# A table of band gap, electron affinity and ionisation energy for films with (11-20) faces

We calculated the band gap, electron affinity and ionisation energy of 8 films with (11-20) faces with PBE. The calculations used Quantum ESPRESSO. The table gives the results.

```
crystal,crystal structure,film,band gap (eV),electron affinity (eV),ionisation energy (eV)
Al4TeC2S(11-20),–,"7 Å, S at the surface",1.09,4.027,5.1
Hf2SN2(11-20),P6_3/mmc,3.6 Å,1.38,4.258,5.6
Al2PN(11-20),P3m1,5.2 Å,1.42,3.971,5.4
AlGa4Sb5(11-20),R3m,8.8 Å,0.62,3.978,4.6
Al4GaSb5(11-20),R3m,8.8 Å,0.76,4.033,4.8
Si5Ge(11-20),P3m1,"3.9 Å, H-capped",2.13,2.979,5.1
Hg2SeS(11-20),P3m1,8.7 Å,0.86,4.754,5.6
MgZn2CdS4(11-20),P3m1,6.0 Å,2.49,3.641,6.1
```

Band gap and ionisation energy mostly rise together. A larger band gap usually comes with a higher ionisation energy. An exception is Si5Ge(11-20). Its band gap of 2.13 eV is larger than the 0.86 eV of Hg2SeS(11-20). Its ionisation energy of 5.1 eV is lower than the 5.6 eV of Hg2SeS(11-20). For band gap, MgZn2CdS4(11-20) stands at the top with 2.49 eV. AlGa4Sb5(11-20) stands at the bottom with 0.62 eV. On average, the band gap is 0.97 eV for the 4 crystals that contain aluminium. For the rest, it is 1.72 eV.